### Crystals that contain oxygen: minimum direct gaps

The values of minimum direct gaps in this table are calculated, not measured. They come from TASK runs in VASP 6.6.1 for 10 crystals that contain oxygen. All calculations start from structures that had been relaxed with r2SCAN. The mean atomic mass needs no calculation. The formula fixes it.

```
crystal	mean atomic mass (u)	minimum direct gap (eV)
Hf3PbO8 (Immm)	72.56	2.391
CaCd3O4 (Pm-3m)	55.16	2.233
Ta2MoO8 (Cmm2)	53.26	2.193
Nb6PbO16 (Amm2)	44.37	3.214
ZrO2 (P4_2/nmc)	41.07	5.356
KNbO3 (P4mm)	36.00	3.326
TiZnO3 (R-3)	32.25	3.976
LiNbO3 (P4mm)	29.57	3.569
AlPO4 (I-4)	20.33	8.993
LiAlO2 (P4_12_12)	16.48	7.393
```

The minimum direct gap ranges from 2.193 eV for Ta2MoO8 to 8.993 eV for AlPO4. The minimum direct gap tends to fall as the mean atomic mass rises. Some crystals do not follow this. Hf3PbO8 and Ta2MoO8 do not fit the tendency. The mean atomic mass is 72.56 u for Hf3PbO8 and 53.26 u for Ta2MoO8. The minimum direct gap is 2.391 eV for Hf3PbO8 and 2.193 eV for Ta2MoO8, so the minimum direct gap of Hf3PbO8 is larger. Likewise, ZrO2 has a higher mean atomic mass than LiNbO3, at 41.07 u compared with 29.57 u. Its minimum direct gap of 5.356 eV is nevertheless larger than the 3.569 eV of LiNbO3.